# Crystals of space group I4mm that contain nickel and their formation energy and volume per atom

Calculations with VASP 6.6.1 at the PBE level have now been completed for 7 crystals of space group I4mm that contain nickel, and the table gives their formation energy and volume per atom. Mean atomic masses were taken from the formulas, not from the calculations.

| crystal | formation energy (eV/atom) | volume per atom (Å³) | mean atomic mass (u) |
|---|---|---|---|
| Pr2Ni3Sn6 | -0.447 | 23.10 | 106.4 |
| TmAlIn3Ni | -0.278 | 21.18 | 99.8 |
| LaZnNi2Si | -0.538 | 17.13 | 70.0 |
| VCoNiSi6 | -0.323 | 13.74 | 37.5 |
| Al3InNi2Cu2 | -0.301 | 13.66 | 55.0 |
| NiRuSi3 | -0.248 | 12.68 | 48.8 |
| CoNiPd | 0.033 | 12.49 | 74.7 |

As a rule, a higher formation energy goes along with a smaller volume per atom in this table. For TmAlIn3Ni and VCoNiSi6, things go the other way: TmAlIn3Ni leads in formation energy with -0.278 eV/atom against -0.323 eV/atom, but its volume per atom is larger, at 21.18 Å³ compared with 13.74 Å³. Among these crystals, Pr2Ni3Sn6 has the largest volume per atom (23.10 Å³) and CoNiPd the smallest (12.49 Å³).